Logged here are 7 crystals that contain tin with their density and volume per atom, computed at the MACE-MPA-0 level using MACE. The column of mean atomic mass comes from the chemical formula, not from the calculations.

| crystal | density (g/cm³) | mean atomic mass (u) | volume per atom (Å³) |
|---|---|---|---|
| Ca2SnSb (Amm2) | 4.43 | 80 | 30.0 |
| Pd3Sn (Cu3Au type) | 10.89 | 109 | 16.7 |
| CuRh2Sn (Heusler) | 10.70 | 97 | 15.1 |
| Sr2SnPbO6 (I4/m) | 6.82 | 60 | 14.5 |
| BaSn2PbO6 (Fm-3m) | 7.88 | 68 | 14.3 |
| Hf3SnO8 (C222) | 7.62 | 65 | 14.2 |
| Cu5SnO6 (P3m1) | 5.61 | 44 | 13.1 |

Volume per atom runs from 13.1 Å³ for Cu5SnO6 up to 30.0 Å³ for Ca2SnSb. There is a general tendency in the table for a higher mean atomic mass to go with a larger volume per atom, although it does not hold for every pair. Compare Pd3Sn and Ca2SnSb. Although Pd3Sn has the higher mean atomic mass (109 u, with 80 u for Ca2SnSb), its volume per atom is smaller, at 16.7 Å³ against 30.0 Å³.